The table lists the ionisation energy, electron affinity and minimum direct gap of 7 films with (11-20) faces, as calculated with r2SCAN in VASP 6.6.1. Prior to these calculations, the structures had been relaxed with PBEsol.

| crystal | crystal structure | film | ionisation energy (eV) | electron affinity (eV) | minimum direct gap (eV) |
|---|---|---|---|---|---|
| GaIn4Sb3As2(11-20) | R3m | 6.7 Å | 4.892 | 4.5 | 0.691 |
| TaGe2Sb(11-20) | R3m | 3.7 Å | 4.985 | 4.4 | 0.687 |
| Ga2AsN(11-20) | R3m | 7.2 Å | 5.110 | 4.4 | 0.791 |
| InAlN2(11-20) | – | 8 Å, In at the surface | 5.471 | 4.1 | 1.404 |
| Ge4SnTe4S(11-20) | R3m | 8.4 Å | 4.776 | 4.0 | 0.867 |
| AlBSbAs(11-20) | R3m | 3.8 Å | 5.506 | 4.0 | 1.590 |
| AlBN2(11-20) | P3m1 | 10.0 Å | 5.177 | 2.2 | 3.076 |

The electron affinity ranges from 2.2 eV for AlBN2(11-20) to 4.5 eV for GaIn4Sb3As2(11-20). Where the minimum direct gap is larger, the electron affinity is usually smaller. This does not hold for GaIn4Sb3As2(11-20) and TaGe2Sb(11-20). The minimum direct gap of GaIn4Sb3As2(11-20) is larger, 0.691 eV against 0.687 eV, while its electron affinity is larger, 4.5 eV against 4.4 eV. Crystals that contain aluminium, 3 in number, have a mean electron affinity of 3.4 eV. For the others the mean is 4.3 eV.